# Density, volume per atom and formation energy in crystals that contain germanium

Below you find the density, volume per atom and formation energy of 15 crystals that contain germanium. None of these values were measured. They were calculated with MACE-MPA-0 in MACE. The mean atomic mass was not computed by the program. It is simply worked out from the formula.

```
crystal             density (g/cm³)  mean atomic mass (u)  volume per atom (Å³)  formation energy (eV/atom)
SiGe (Iba2)                    4.22                    50                 19.83                        0.16
SiGeSn (Imm2)                  4.74                    73                 25.60                        0.09
Si3Ge4Sn3 (Cm)                 4.74                    73                 25.62                        0.08
Si3Ge2Sn (Imm2)                4.09                    58                 23.54                        0.08
Si4Ge5Sn (Imm2)                4.30                    59                 22.97                        0.05
SiGe7 (I-42m)                  4.86                    67                 22.90                        0.01
GeSb2Te4 (R-3m)                6.44                   118                 30.43                       -0.03
RuGeSe4 (Cmmm)                 5.87                    82                 23.06                       -0.03
GeSb2Te4 (I-4m2)               6.11                   118                 32.09                       -0.05
Os2Ge3 (P-4c2)                12.64                   120                 15.73                       -0.07
Zn3Ni12Ge (Im-3m)              8.83                    61                 11.43                       -0.16
Ge3Sn2Te5 (C2/m)               6.22                   109                 29.21                       -0.18
Pd2Pt2SiGe (P-6m2)            13.10                   117                 14.87                       -0.39
LaCo2Ge2 (I4/mmm)              7.74                    80                 17.24                       -0.60
Zr2HfGeO8 (I-4)                6.89                    47                 11.28                       -3.15
```

Which crystal has the highest formation energy? The answer is SiGe, with 0.16 eV/atom. The lowest formation energy is found for Zr2HfGeO8, with -3.15 eV/atom. A pattern appears when we sort by formation energy. As the formation energy becomes higher, the density mostly becomes lower. Some crystals may break the pattern. Be careful with this trend. For Os2Ge3, the formation energy is -0.07 eV/atom and the density is 12.64 g/cm³. For Zr2HfGeO8, the formation energy is -3.15 eV/atom and the density is 6.89 g/cm³. Here the higher formation energy comes with a density that is higher.